## Calculated mean nearest-neighbour distance, work function, layer spacing and density of states near the Fermi level of sheets that contain oxygen

In this table, 10 sheets that contain oxygen appear with their mean nearest-neighbour distance, work function, layer spacing and density of states near the Fermi level. None of the numbers were measured. All were calculated with rev-vdW-DF2 in VASP 6.6.1.

```
crystal                           form  mean nearest-neighbour distance (Å)  work function (eV)  layer spacing (Å)  DOS within 0.2 eV of the Fermi level (states/eV per atom)
CuSn2O3                       2 layers                               2.1507               4.434            13.7994                                                       0.21
VClO                          2 layers                               2.0827               5.365             7.8562                                                       0.78
FeClO                         2 layers                               2.0489               6.586             7.8284                                                       1.04
In2O           turned 180°, In over In                               2.4346               4.301             6.7523                                                       0.12
MnOF                          2 layers                               1.8990               6.722             5.7447                                                       0.24
NbFeSe2O2                     2 layers                               2.1362               5.511             5.7021                                                       0.60
TaMoO4                        2 layers                               2.0533               7.548             4.9549                                                       0.31
CoO2                          3 layers                               1.8671               7.928             4.2242                                                       0.86
IrO2       parallel, O over a deeper O                               2.0268               6.658             4.1861                                                       0.88
CuO2                          2 layers                               1.9342               7.864             3.9625                                                       1.21
```

At the top end of the work function range stands CoO2 with 7.928 eV. The bottom end is In2O with 4.301 eV. As a tendency, mean nearest-neighbour distance drops as work function grows. Entries with a larger work function generally show a smaller mean nearest-neighbour distance. For TaMoO4 and IrO2 the tendency is reversed: work function 7.548 eV against 6.658 eV, mean nearest-neighbour distance 2.0533 Å against 2.0268 Å, so TaMoO4 has the larger work function but the larger mean nearest-neighbour distance.